For 12 crystals that contain niobium, densities of states near the Fermi level were calculated with r2SCAN using GPAW 26.7.0. The results are listed below. Mean atomic mass is taken from the formula and is not an output of the calculations.

| crystal | structure | mean atomic mass (u) | DOS within 0.2 eV of the Fermi level (states/eV per atom) |
|---|---|---|---|
| NbW2Mo | Pm | 139.13 | 0.39 |
| Zr2Ta3NbN3 | Cm | 95.58 | 0.30 |
| TaNbWC3 | P3m1 | 82.29 | 0.40 |
| TiTa2NbC4 | Cmmm | 68.84 | 0.32 |
| TaNb2N3 | P-6m2 | 68.13 | 0.07 |
| TaNb2N3 | Immm | 68.13 | 0.45 |
| TiTaNbN3 | P3m1 | 60.62 | 0.42 |
| NbMoS3 | P2_1/m | 57.01 | 0.33 |
| Li2NbSe2 | P-4m2 | 52.95 | 0.68 |
| Zr2TiNbSi2C2 | Pmm2 | 50.43 | 0.47 |
| NbVSiN | R3m | 46.48 | 0.90 |
| NbSiC2 | R3m | 36.25 | 0.45 |

In most pairs of crystals, the one with the higher density of states near the Fermi level has the lower mean atomic mass. Compare NbW2Mo and TaNb2N3 (P-6m2): NbW2Mo has the higher density of states near the Fermi level (0.39 states/eV per atom, 0.07 states/eV per atom), yet its mean atomic mass of 139.13 u is higher than that of TaNb2N3 (P-6m2), 68.13 u. Values of density of states near the Fermi level range from 0.07 states/eV per atom for TaNb2N3 (P-6m2) to 0.90 states/eV per atom for NbVSiN.